**Calculated change in volume per atom and distance to the site's neighbours of point defects in crystals that contain cadmium**

Listed here are 13 point defects in crystals that contain cadmium together with their change in volume per atom and distance to the site's neighbours, each calculated with PBE in VASP.

```
crystal,crystal structure,defect,change in volume (%),mean distance to neighbours (Å)
CdHg2S3,P3m1,"In-doped, cell of 24 atoms",1.355,2.55
Cd5HgTe4Se2,P3m1,"Bi-doped, cell of 36 atoms",1.395,2.90
CdSnSbP,R3m,"S-doped, cell of 28 atoms",0.583,2.69
CdPbTe2,R-3m,"I-doped, cell of 28 atoms",1.167,3.37
ZnCd2Te3,P3m1,"Li-doped, cell of 24 atoms",-0.126,2.77
Zn2Cd5HgSe8,P3m1,6.67% Sb,1.559,2.82
RbScCdN2,P-4m2,"Cs-doped, cell of 30 atoms",0.958,3.26
CdSiN2,R3m,"O-doped, cell of 28 atoms",0.418,1.60
MgCd3S4,Amm2,16.7% In,2.281,2.60
Cd2TeSe,R3m,"S-doped, cell of 28 atoms",-0.923,2.62
Cd4TeSe3,P3m1,"I-doped, +2.4% biaxial strain in the (0001) plane, cell of 32 atoms",1.802,3.10
MgZn2Cd2O5,R3m,"Sn-doped, cell of 30 atoms",0.516,2.16
MgZnCdO3,P-3m1,25% Ga,1.464,2.09
```

The change in volume per atom and the distance to the site's neighbours do not appear to be related in any clear way here. The mean distance to the site's neighbours is 2.28 Å among the 3 crystals that contain magnesium and 2.77 Å among those that do not. The distance to the site's neighbours ranges from 1.60 Å for O-doped CdSiN2 to 3.37 Å for I-doped CdPbTe2.